This table lists maximum shift of a host atom, density of states near the Fermi level and defect formation energy for 7 point defects in crystals that contain platinum. All values were calculated with PBEsol in the unnamed plane-wave code.

```
crystal    crystal structure                                                defect  max. shift of a host atom (Å)  DOS within 0.4 eV of the Fermi level (states/eV per atom)  defect formation energy (eV)
MnGaPt              P6_3/mmc                   Mn-on-Ga antisite, cell of 36 atoms                          0.015                                                      0.600                           1.7
Fe6AuPt               P4/mmm  Fe vacancy (next to 8 Fe and 4 Pt), cell of 31 atoms                          0.034                                                      1.039                           1.8
CoNiPtSi3                R3m                          Pt vacancy, cell of 23 atoms                          0.082                                                      0.515                           1.9
Sc2MnPt9              P4/mmm                      N interstitial, cell of 25 atoms                          0.131                                                      0.624                           2.2
Ga7Pt3                 Im-3m                          Pt vacancy, cell of 39 atoms                          0.146                                                      0.230                           2.4
PtBi2                   Pa-3                     Bi interstitial, cell of 25 atoms                          1.862                                                      0.423                           2.9
Al5Co4Pt              P4/mmm            Al vacancy (site 1 of 3), cell of 39 atoms                          0.089                                                      0.489                           3.6
```

The maximum shift of a host atom ranges from 0.015 Å for the Mn-on-Ga antisite in MnGaPt to 1.862 Å for the Bi interstitial in PtBi2. A higher defect formation energy tends to go with a larger maximum shift of a host atom. Compare the Al vacancy in Al5Co4Pt with the Pt vacancy in Ga7Pt3. The defect formation energy of the Al vacancy in Al5Co4Pt, 3.6 eV, is higher than the 2.4 eV of the Pt vacancy in Ga7Pt3. The maximum shift of a host atom of the Al vacancy in Al5Co4Pt, 0.089 Å, is smaller than the 0.146 Å of the Pt vacancy in Ga7Pt3. This goes against the tendency.